For 10 crystals that contain ruthenium, the mean nearest-neighbour distance and formation energy were calculated with r2SCAN+SOC, using the unnamed plane-wave code, and the results are collected in the following table. Of the quantities listed, only the mean atomic mass is independent of the calculations, since it is fixed by the formula.

\begin{tabular}{lrrr}
\hline
crystal & mean atomic mass (u) & mean nearest-neighbour distance (Å) & formation energy (eV/atom) \\
\hline
InRu2Pb3 (Fmmm) & 156.4 & 2.8244 & 0.32 \\
LaRu2 (P6/mmm) & 113.7 & 2.7024 & -0.02 \\
Ti2AlRu (P3m1) & 55.9 & 2.6358 & -0.27 \\
VIrRuGe (P4mm) & 104.2 & 2.5880 & -0.23 \\
Al2Ru (Cmcm) & 51.7 & 2.5682 & -0.69 \\
Al2Ru (Pnma) & 51.7 & 2.5596 & -0.67 \\
Ga2Ru (P4/mmm) & 80.2 & 2.5357 & -0.35 \\
Ru4SiGe (P4/mmm) & 84.2 & 2.4277 & 0.05 \\
RuMo3N4 (P-6m2) & 55.6 & 2.1126 & -0.14 \\
RuB2 (P6\_3/mmc) & 40.9 & 1.9620 & -0.29 \\
\hline
\end{tabular}

InRu2Pb3 stands at the upper end of the range, with a mean nearest-neighbour distance of 2.8244 Å, and RuB2 at the lower end, with 1.9620 Å. In general, the mean nearest-neighbour distance increases with the mean atomic mass, although the correspondence is not strict. Ru4SiGe departs from this tendency. Its mean atomic mass is higher than that of Al2Ru (Cmcm) (84.2 u against 51.7 u), yet its mean nearest-neighbour distance is smaller (2.4277 Å against 2.5682 Å).